### Crystals that contain tellurium: minimum direct gap, longitudinal speed of sound and volume per atom

The table holds calculated minimum direct gap, longitudinal speed of sound and volume per atom for 10 crystals that contain tellurium. All runs used PBE in SIESTA.

```
crystal             minimum direct gap (eV)  longitudinal speed of sound (km/s)  volume per atom (Å³)
BaTe (rock salt)                       2.56                                 3.3                44.035
MgCd2HgTe4 (Cm)                        0.78                                 3.1                35.480
Li5GaTeN2 (P4/mmm)                     0.72                                 4.6                16.328
Ga2HgTe4 (I-4)                         0.74                                 2.8                33.858
Mg3TeSeS (Imm2)                        2.07                                 4.6                28.355
K4SnTe4 (P-43m)                        0.71                                 2.5                42.796
ZnCd2Te3 (I-4m2)                       0.71                                 3.1                34.404
AlAgTe2 (I-42d)                        1.16                                 3.8                31.452
ZnCdTe2 (Pmc2_1)                       0.99                                 3.5                32.353
MgCd2Te3 (I-4m2)                       1.17                                 3.3                35.934
```

The volume per atom and the longitudinal speed of sound tend to move in opposite directions in this table. I note an exception in BaTe and Ga2HgTe4. The volume per atom is 44.035 Å³ for BaTe and 33.858 Å³ for Ga2HgTe4, and the longitudinal speed of sound is 3.3 km/s and 2.8 km/s, so the longitudinal speed of sound of BaTe is higher.